The following table gives the layer spacing, minimum direct gap and mean nearest-neighbour distance of 17 sheets that contain tin. Every value in it was calculated with r2SCAN+D3(BJ) in the unnamed code.

| crystal | form | layer spacing (Å) | minimum direct gap (eV) | mean nearest-neighbour distance (Å) |
|---|---|---|---|---|
| BaSnF4 | 2 layers | 10.8579 | 3.807 | 2.32 |
| ZrHfSn2S8 | 2 layers | 5.9527 | 1.850 | 2.54 |
| ZnSnSe2 | 2 layers | 8.0217 | 0.926 | 2.55 |
| PtSn2Se2S4 | 2 layers | 5.8962 | 1.584 | 2.48 |
| SnF4 | 4 layers | 3.8889 | 4.467 | 1.94 |
| FeSn2C6N6 | 2 layers | 5.3553 | 4.073 | 1.35 |
| Pt2Sn3S10 | 2 layers | 5.7992 | 1.898 | 2.47 |
| GeSn2Se5S | 2 layers | 6.1884 | 0.695 | 2.59 |
| Zr2TiSnN4Cl4 | 3 layers | 8.0409 | 1.734 | 2.20 |
| Sn4Se7S | 2 layers | 6.2257 | 1.127 | 2.67 |
| GeSnS4 | 2 layers | 5.5644 | 1.890 | 2.26 |
| Sn2O3 | 2 layers | 6.6552 | 2.369 | 2.07 |
| Sn4Se5S3 | 2 layers | 6.1489 | 1.201 | 2.63 |
| TiSn3SeS7 | 2 layers | 5.9632 | 0.792 | 2.50 |
| SnS2 | 2 layers | 5.9709 | 2.079 | 2.57 |
| Nb2Sn3S10 | 2 layers | 5.8219 | 0.339 | 2.47 |
| Hf3SnSe2S6 | 2 layers | 6.0481 | 0.258 | 2.57 |

As a rough rule, the larger the minimum direct gap, the smaller the mean nearest-neighbour distance, with some exceptions. Not every pair fits. For SnS2 and Nb2Sn3S10 the minimum direct gap is 2.079 eV and 0.339 eV, the mean nearest-neighbour distance 2.57 Å and 2.47 Å, so SnS2 has the larger mean nearest-neighbour distance in spite of its larger minimum direct gap. I find the largest mean nearest-neighbour distance for Sn4Se7S, at 2.67 Å, and the smallest for FeSn2C6N6, at 1.35 Å.